Crystals that contain carbon and their calculated formation energy, maximum zone-centre phonon frequency without LO shift and minimum optical phonon frequency

The following table summarises the formation energy, maximum zone-centre phonon frequency without LO shift and minimum optical phonon frequency obtained so far for 11 crystals that contain carbon. Every value comes from a calculation with PET-OMat-S, run in UPET 0.3.1.

```
crystal            formation energy (eV/atom)  max. phonon at Γ, no LO shift (cm⁻¹)  min. optical phonon at Γ (cm⁻¹)
Ti3InC (Pm-3m)                         −0.574                                 642.8                            166.5
WMoC (P3m1)                            −0.075                                 616.1                            158.4
GeC (P3m1)                              0.789                                 750.9                             99.8
Ta6CN2 (C2/m)                          −0.787                                 640.8                             81.8
GeSn2C (P-4m2)                          0.601                                 448.1                             74.3
Ge13C3 (Cm)                             0.426                                 609.9                             47.8
Si5Ge2C3 (R3m)                          0.148                                 807.1                            −29.9
Zr4Cr2C3N3 (P4mm)                      −0.898                                 677.9                           −185.8
Cu6TeC (P-6m2)                          0.626                                 732.7                           −291.9
CrMoSe2C2 (P2/m)                        0.603                                 709.4                           −351.7
VC (Cmcm)                              −0.053                                 581.9                           −404.6
```

The minimum optical phonon frequency and the formation energy do not appear to be connected in any clear way for these crystals. The highest minimum optical phonon frequency in the table belongs to Ti3InC (166.5 cm⁻¹), and the lowest to VC (−404.6 cm⁻¹).

This table reports the computed phonon frequencies, with imaginary frequencies given as negative numbers. Any such value indicates that the structure is not stable in its present form.